A table of bulk modulus, shear modulus and maximum atomic spin moment for crystals of three elements

Consider the 6 crystals of three elements in the table below, whose bulk modulus, shear modulus and maximum atomic spin moment have been obtained from PBE calculations run in VASP 6.6.1.

| crystal | bulk modulus (GPa) | shear modulus (GPa) | max. spin moment of an atom (μB) |
|---|---|---|---|
| AlFe2W (Heusler) | 240.7 | 64.08 | 0.5 |
| MnCo2Si (Heusler) | 220.3 | 109.73 | 3.0 |
| TaVO4 (Cmmm) | 202.8 | 93.57 | 1.8 |
| FeCoNi2 (P4/mmm) | 195.0 | 97.24 | 2.8 |
| Fe2CoCu (Pmmm) | 160.6 | 48.96 | 2.6 |
| KMnS2 (C2/c) | 22.9 | 11.41 | 1.7 |

The shear modulus is highest for MnCo2Si, at 109.73 GPa, and lowest for KMnS2, at 11.41 GPa. If we order the crystals by shear modulus, the maximum atomic spin moment mostly increases along the list, so a higher shear modulus tends to come with a larger maximum atomic spin moment. A case that runs against it is AlFe2W, whose shear modulus of 64.08 GPa exceeds the 48.96 GPa of Fe2CoCu, while its maximum atomic spin moment of 0.5 μB is smaller than the value for Fe2CoCu, 2.6 μB.